# Crystals of space group Pm-3m: calculated volume per atom and density

For 10 crystals of space group Pm-3m, the volume per atom and density were calculated with RPBE, using VASP. The results are given in the table below. The mean atomic mass is not a result of the calculations, but follows directly from the formula.

```
crystal  volume per atom (Å³)  density (g/cm³)  mean atomic mass (u)
Na                      44.17             0.86                  23.0
Ca                      47.12             1.41                  40.1
Sr                      62.45             2.33                  87.6
Ge                      20.49             5.89                  72.6
Tl                      37.07             9.15                 204.4
Pd                      18.42             9.59                 106.4
Pb                      35.80             9.61                 207.2
Rh                      16.69            10.24                 102.9
Hf                      25.54            11.61                 178.5
Os                      16.91            18.68                 190.2
```

On the whole, a larger volume per atom goes together with a lower density in this table. The tendency does not hold for every pair. For Sr, the volume per atom is larger than for Na (62.45 Å³ and 44.17 Å³), but the density is higher (2.33 g/cm³ and 0.86 g/cm³). The greater density of Sr compared with Na arises because its atoms are heavier on average (87.6 u against 23.0 u). This outweighs its larger volume per atom, as density is the mean atomic mass divided by the volume per atom.